Computed shear modulus, bulk modulus and transverse speed of sound of crystals that contain mercury

Below are the shear modulus, bulk modulus and transverse speed of sound of 9 crystals that contain mercury. All values were calculated with LDA using CP2K.

| crystal | structure | shear modulus (GPa) | bulk modulus (GPa) | transverse speed of sound (km/s) |
|---|---|---|---|---|
| HgZnTe2 | P6_3mc | 18.71 | 49.5 | 1.6 |
| CaHgO2 | R-3m | 17.36 | 82.9 | 1.6 |
| CdHgSeS | Pmm2 | 15.84 | 60.4 | 1.5 |
| Cd3HgTe4 | P-43m | 15.10 | 45.5 | 1.5 |
| HgS | zinc blende | 15.78 | 65.0 | 1.4 |
| HgSe | zinc blende | 14.92 | 57.0 | 1.3 |
| Hg2TeSe | R3m | 14.06 | 50.6 | 1.3 |
| Hg4TeSe3 | P3m1 | 13.90 | 53.1 | 1.3 |
| LaZnHg2 | Heusler | 4.89 | 75.3 | 0.7 |

Shear modulus ranges from 4.89 GPa for LaZnHg2 to 18.71 GPa for HgZnTe2. In most cases, the crystals whose transverse speed of sound is higher also have a higher shear modulus. Against the tendency, Cd3HgTe4 has a higher transverse speed of sound than HgS (1.5 km/s against 1.4 km/s) and still a shear modulus that is lower, 15.10 GPa against 15.78 GPa.